**Change in volume per atom, distance to the site's neighbours, substitution energy and density of states near the Fermi level of silicon-doped crystals that contain germanium**

Calculations with HSE06 in the unnamed code gave the change in volume per atom, distance to the site's neighbours, substitution energy and density of states near the Fermi level of 6 silicon-doped crystals that contain germanium, which are listed in the table.

| crystal | crystal structure | defect | change in volume (%) | mean distance to neighbours (Å) | substitution energy (eV) | DOS within 0.4 eV of the Fermi level (states/eV per atom) |
|---|---|---|---|---|---|---|
| BaIrGe | P4/nmm | Si-doped, cell of 48 atoms | -0.21 | 2.3619 | -0.5 | 0.47 |
| Ti4Co7Ge6 | Im-3m | Si-doped, cell of 34 atoms | -0.51 | 2.2832 | -0.7 | 0.58 |
| NiPdGe | P4/nmm | Si-doped, cell of 24 atoms | -0.87 | 2.4392 | -0.6 | 0.14 |
| Zr5Ge3 | P6_3/mcm | Si-doped, cell of 32 atoms | -0.25 | 2.9336 | 0.0 | 0.38 |
| Hf2Ge | I4/mcm | Si-doped, cell of 24 atoms | -0.42 | 2.7722 | -0.2 | 0.29 |
| TaGe2 | P6_222 | Si-doped, cell of 27 atoms | -0.55 | 2.7539 | -0.3 | 0.27 |

The density of states near the Fermi level ranged from 0.14 states/eV per atom for Si-doped NiPdGe to 0.58 states/eV per atom for Si-doped Ti4Co7Ge6. Where the density of states near the Fermi level was higher, the change in volume per atom was mostly larger too. An example that did not follow was Si-doped Ti4Co7Ge6 against Si-doped Zr5Ge3. The density of states near the Fermi level was 0.58 states/eV per atom for Si-doped Ti4Co7Ge6 and 0.38 states/eV per atom for Si-doped Zr5Ge3, yet the change in volume per atom of Si-doped Ti4Co7Ge6 (-0.51 %) was smaller than that of Si-doped Zr5Ge3 (-0.25 %). Each defect was neutral, and its energy was referenced to the pure elements with which atoms were exchanged.